The table lists the distance to the site's neighbours and density of states near the Fermi level of 7 point defects in crystals that contain titanium. We calculate all values with PBEsol in VASP.

| crystal | crystal structure | defect | mean distance to neighbours (Å) | DOS within 0.4 eV of the Fermi level (states/eV per atom) |
|---|---|---|---|---|
| TiPt8 | I4/mmm | 12.5% Ni | 2.722 | 0.90 |
| TiBeNi2 | P4/mmm | 25% W | 2.608 | 0.61 |
| Ti4NbAl2C3 | R3m | 25% V | 2.039 | 0.41 |
| HfTi7N8 | C2/m | 6.25% O | 2.208 | 0.40 |
| TiGe2 | Fddd | 12.5% Hf | 2.815 | 0.38 |
| TiAlRu2 | P4/mmm | 25% Ag | 2.682 | 0.37 |
| TiTa2Nb3N6 | P3m1 | 4.17% Cl | 2.322 | 0.24 |

In this set, the density of states near the Fermi level does not follow the distance to the site's neighbours in any evident way. TiGe2 with 12.5% Hf has the largest distance to the site's neighbours in the table (2.815 Å), and Ti4NbAl2C3 with 25% V has the smallest distance to the site's neighbours (2.039 Å).